I ran optB88-vdW calculations in SIESTA for 6 sheets that contain oxygen, and the table collects their layer spacing and mean nearest-neighbour distance.

\begin{tabular}{lrrr}
\hline
crystal & form & layer spacing (Å) & mean nearest-neighbour distance (Å) \\
\hline
FeClO & 3 layers & 7.8605 & 2.08 \\
GaInO2 & parallel, O over O & 7.2890 & 2.07 \\
MoO3 & 2 layers & 7.0552 & 1.79 \\
SnO & 3 layers & 6.0776 & 2.19 \\
SnO2 & 3 layers & 4.4993 & 2.14 \\
FeCoO4 & 2 layers & 4.3501 & 1.88 \\
\hline
\end{tabular}

I see no clear relation between layer spacing and mean nearest-neighbour distance in this table. The largest mean nearest-neighbour distance in the table belongs to SnO (2.19 Å), the smallest to MoO3 (1.79 Å).